Calculated values of shear modulus and volume per atom for crystals that contain nitrogen

Calculations with PBEsol, carried out in VASP, gave the shear modulus and volume per atom of 6 crystals that contain nitrogen shown in the table.

```
crystal,structure,shear modulus (GPa),volume per atom (Å³)
TaNbN2,Imm2,259.8,10.649
TaNb2CN2,Amm2,206.7,10.837
ScAlN2,P4/mmm,177.7,9.948
HfTiN2O,I4mm,43.3,15.481
AlIn2P2N,P3m1,36.5,20.260
Na2AgN,P4/mmm,17.3,23.225
```

The highest shear modulus in the set belonged to TaNbN2, at 259.8 GPa, while Na2AgN had the lowest shear modulus, at 17.3 GPa. When the crystals were compared pairwise, the one with the higher shear modulus usually had the smaller volume per atom. The trend was broken by TaNbN2 and ScAlN2: although the shear modulus was higher for TaNbN2 (259.8 GPa) than for ScAlN2 (177.7 GPa), the volume per atom of TaNbN2 was larger, at 10.649 Å³ against 9.948 Å³.